The following table covers 10 crystals that contain carbon. Their volume per atom and minimum direct gap are not measured values but results of PW91 calculations that I carried out with GPAW 26.7.0.

| crystal | structure | volume per atom (Å³) | minimum direct gap (eV) |
|---|---|---|---|
| LiBC | P6_3/mmc | 7.7 | 1.4 |
| SiC | zinc blende | 10.5 | 4.6 |
| Al4C3 | R-3m | 11.7 | 2.0 |
| Si2CO6 | C222 | 11.9 | 6.0 |
| HfSiC2 | P3m1 | 13.3 | 1.0 |
| HfSiC2 | P6_3mc | 13.4 | 1.1 |
| ZrSiC2 | P3m1 | 13.4 | 0.8 |
| ZrSiC2 | P6_3mc | 13.5 | 0.7 |
| SiCO4 | F-43m | 13.6 | 5.8 |
| Sr2P2CCl2 | C2/m | 27.5 | 1.7 |

Across this set, the minimum direct gap gives no reliable indication of the volume per atom. At 6.0 eV, the minimum direct gap of Si2CO6 is the largest in the set. The smallest minimum direct gap belongs to ZrSiC2 (P6_3mc), with 0.7 eV.